## Computed density and mean nearest-neighbour distance for crystals of space group Cm

Using PBE+D4 in CP2K, we calculated the density and mean nearest-neighbour distance of 8 crystals of space group Cm, and the results are collected in the table below. The mean atomic mass in the table is not a calculated result, but follows directly from each formula.

| crystal | density (g/cm³) | mean atomic mass (u) | mean nearest-neighbour distance (Å) |
|---|---|---|---|
| Bi3SbTe6 | 7.51 | 151.4 | 3.083 |
| AlGa7As7P | 4.92 | 66.9 | 2.433 |
| Al6Sb2As3P | 3.76 | 55.1 | 2.455 |
| Al3Ga2InAs2P4 | 3.83 | 50.7 | 2.392 |
| Al3Ga4As3N4 | 4.99 | 45.8 | 2.041 |
| Al2GaInN4 | 5.12 | 36.8 | 1.927 |
| AlB2SbN2 | 3.85 | 33.1 | 1.682 |
| SiC | 3.07 | 20.0 | 1.786 |

Of all the crystals here, Bi3SbTe6 has the largest mean nearest-neighbour distance, at 3.083 Å, and AlB2SbN2 the smallest mean nearest-neighbour distance, at 1.682 Å. The mean nearest-neighbour distance and the mean atomic mass move together for most of these crystals, a larger mean nearest-neighbour distance generally coming with a higher mean atomic mass. One pair that breaks the pattern is Al6Sb2As3P and AlGa7As7P. Although Al6Sb2As3P has a larger mean nearest-neighbour distance (2.455 Å, compared with 2.433 Å for AlGa7As7P), its mean atomic mass is lower (55.1 u, compared with 66.9 u).

Calculations of this kind cannot tell us whether all of these crystals can actually be made, and some of them exist only on paper.